Formation energy and volume per atom computed for a set of crystals of three elements

The table lists formation energy and volume per atom for 11 crystals of three elements, calculated with LDA in GPAW 26.7.0.

```
crystal           formation energy (eV/atom)  volume per atom (Å³)
NiSiGe (P4/mmm)                        −0.35                 13.79
Mg6SbAs3 (Cm)                          −0.56                 21.51
ZrTaC2 (P4/mmm)                        −0.84                 11.48
Si2GeSn (P-4m2)                         0.11                 23.51
ReTeS (P6_3mc)                         −0.16                 19.43
Al3GaP4 (Cc)                           −0.55                 20.09
In3AsP2 (P3m1)                         −0.22                 25.42
LuYN2 (P4/mmm)                         −2.11                 13.29
YPt2Sn (Heusler)                       −0.90                 18.53
LuZrHf2 (Pmm2)                          0.02                 22.03
GaB2P3 (I-4m2)                         −0.23                 13.93
```

On the whole, volume per atom and formation energy rise together in this table: where the volume per atom is larger, the formation energy is mostly higher too. The comparison of Mg6SbAs3 with GaB2P3 runs against the tendency: the volume per atom of Mg6SbAs3 is larger (21.51 Å³ against 13.93 Å³), whereas its formation energy is lower (−0.56 eV/atom against −0.23 eV/atom). In volume per atom, the table spans from ZrTaC2, at 11.48 Å³, up to In3AsP2, at 25.42 Å³.